Listed below are the density and volume per atom of 6 crystals of space group R-3m, as calculated in the unnamed code with revPBE. The mean atomic mass listed in the table is not a result of the calculations but follows directly from the chemical formula.

| crystal | mean atomic mass (u) | density (g/cm³) | volume per atom (Å³) |
|---|---|---|---|
| B | 10.8 | 2.4 | 7.3 |
| CsSe2N | 76.2 | 5.0 | 25.2 |
| Sb | 121.8 | 6.1 | 33.0 |
| BiTe | 168.3 | 8.1 | 34.6 |
| Bi | 209.0 | 9.1 | 38.2 |
| CuAu | 130.3 | 13.8 | 15.6 |

Of the crystals in the table, Bi has the largest volume per atom (38.2 Å³) and B the smallest (7.3 Å³). In most cases, a higher mean atomic mass is accompanied by a larger volume per atom. The tendency does not hold for CuAu and CsSe2N. The mean atomic mass is 130.3 u for CuAu and 76.2 u for CsSe2N, but the volume per atom of CuAu, 15.6 Å³, is smaller than the 25.2 Å³ of CsSe2N.